Results for crystals of space group R3m: Fermi velocity, volume per atom and density

The values below were calculated, not measured. They cover Fermi velocity, volume per atom and density for 13 crystals of space group R3m and were obtained with PBE in VASP 6.6.1.

| crystal | mean Fermi velocity (×10⁵ m/s) | volume per atom (Å³) | density (g/cm³) |
|---|---|---|---|
| TaWC | 5.01 | 13.263 | 15.725 |
| PdPtTe2 | 7.52 | 23.713 | 9.746 |
| HfMoC2 | 2.69 | 14.267 | 8.684 |
| HgPbBiAs | 4.16 | 36.904 | 7.781 |
| CoPdSeO | 1.98 | 14.486 | 7.460 |
| CdHgAsF | 3.96 | 26.835 | 6.295 |
| RuSnAs2 | 4.49 | 24.793 | 6.189 |
| Al2CoAg | 3.49 | 14.995 | 6.112 |
| YAuTe2 | 1.98 | 37.203 | 6.038 |
| NbVSiC | 3.44 | 12.978 | 5.884 |
| CuBiS2 | 3.48 | 24.108 | 5.797 |
| ZnRuP2 | 3.68 | 19.161 | 4.948 |
| TiAl2Co | 2.13 | 14.928 | 4.471 |

In this set, Fermi velocity and volume per atom appeared unrelated. The largest volume per atom was found for YAuTe2, at 37.203 Å³. The smallest volume per atom was that of NbVSiC, at 12.978 Å³. A mean volume per atom of 29.511 Å³ was found for the 3 crystals that contain arsenic, and of 18.910 Å³ for the others. With a Fermi velocity of 3.44 ×10⁵ m/s, NbVSiC was close to CuBiS2 at 3.48 ×10⁵ m/s. In volume per atom, however, the two stood apart, at 12.978 Å³ and 24.108 Å³.